This entry gives the calculated bulk modulus, shear modulus, effective electron mass and formation energy for 6 crystals of space group P31m, obtained with PBE in GPAW 26.7.0.

| crystal | bulk modulus (GPa) | shear modulus (GPa) | electron mass (mₑ) | formation energy (eV/atom) |
|---|---|---|---|---|
| Si5SnC6 | 196.4 | 160 | 0.397 | −0.0450 |
| MgZn5O6 | 125.2 | 42 | 0.191 | −1.6227 |
| NaLi2Ga3Se3S3 | 49.3 | 22 | 0.417 | −0.7878 |
| Na2LiGa3Se3S3 | 43.7 | 21 | 0.447 | −0.7800 |
| NaLi2Cu3Cl6 | 33.5 | 8 | 0.348 | −1.1259 |
| Na2LiCu3Cl6 | 30.6 | 6 | 0.346 | −1.0980 |

In most pairs of crystals, the one with the higher formation energy also has the larger effective electron mass. Compared with NaLi2Ga3Se3S3, Si5SnC6 has a higher formation energy (−0.0450 eV/atom against −0.7878 eV/atom) and still an effective electron mass that is smaller (0.397 mₑ against 0.417 mₑ). The table places Si5SnC6 at the top in formation energy with −0.0450 eV/atom and MgZn5O6 at the bottom with −1.6227 eV/atom.